With MACE, the formation energy, mean nearest-neighbour distance and density were computed at the MACE-MPA-0 level for 16 crystals of space group C2/m that contain oxygen, which are collected in the following table. The mean atomic mass is not a calculated result but follows directly from the chemical formula.

| crystal | formation energy (eV/atom) | mean atomic mass (u) | mean nearest-neighbour distance (Å) | density (g/cm³) |
|---|---|---|---|---|
| ZnCd3O4 | −1.19 | 58.3 | 2.272 | 7.6 |
| Sr2SnPbO6 | −2.12 | 59.7 | 2.185 | 6.8 |
| Li2HfO3 | −2.93 | 40.1 | 2.115 | 6.5 |
| Ti3Pb2O8 | −2.64 | 52.8 | 2.017 | 6.2 |
| In3Cu5O4 | −0.51 | 60.5 | 2.001 | 6.0 |
| Hf3GeO8 | −3.18 | 61.3 | 1.994 | 8.5 |
| TiZn2SnO6 | −2.08 | 39.3 | 1.961 | 5.2 |
| LuAlO3 | −3.38 | 50.0 | 1.955 | 7.3 |
| ZrGe3O8 | −2.14 | 36.4 | 1.934 | 5.7 |
| HfGe3O8 | −2.21 | 43.7 | 1.928 | 7.0 |
| Y2Ti2O7 | −3.50 | 35.0 | 1.923 | 3.8 |
| Ge3SnO8 | −1.76 | 38.7 | 1.922 | 6.2 |
| TaAlN2O | −1.48 | 50.4 | 1.916 | 7.0 |
| TiGe3O8 | −2.12 | 32.8 | 1.909 | 5.5 |
| Ta2Zn2O7 | −2.44 | 55.0 | 1.908 | 6.5 |
| Zn2P2O7 | −2.13 | 27.7 | 1.631 | 4.1 |

When the crystals are ordered by formation energy, the values of the mean atomic mass show no clear trend. A similar formation energy does not imply a similar mean atomic mass, as seen for Sr2SnPbO6 (−2.12 eV/atom, 59.7 u) and TiZn2SnO6 (−2.08 eV/atom, 39.3 u). Whether each of these crystals can actually be made is not established by such calculations, and some are known only on paper.